A survey of density and volume per atom in crystals of two elements

Here we compare 8 crystals of two elements in terms of their density and volume per atom. The values were computed with r2SCAN, using VASP 6.6.1. The mean atomic mass column needs no calculation, since it is fixed by the formula of each crystal.

| crystal | structure | mean atomic mass (u) | density (g/cm³) | volume per atom (Å³) |
|---|---|---|---|---|
| SnSe2 | P6_3/mmc | 92 | 6.6 | 23.2 |
| SnSe | NiAs type | 99 | 5.9 | 27.7 |
| BaO | rock salt | 77 | 5.9 | 21.7 |
| Al7Ru8 | C2/m | 66 | 8.0 | 13.8 |
| TiO2 | P2_1/c | 27 | 4.6 | 9.7 |
| Ta2Ga | cubic Laves | 144 | 12.6 | 19.0 |
| RuSi | P2_13 | 65 | 8.2 | 13.1 |
| MgCu2 | cubic Laves | 50 | 6.0 | 14.1 |

The volume per atom spans a range from 9.7 Å³ for TiO2 to 27.7 Å³ for SnSe. On the whole, the mean atomic mass is higher in crystals whose volume per atom is larger, although not in every case. The tendency breaks down for SnSe2 and Ta2Ga: SnSe2 has the larger volume per atom of the two (23.2 Å³ against 19.0 Å³), yet its mean atomic mass (92 u) is lower than that of Ta2Ga (144 u).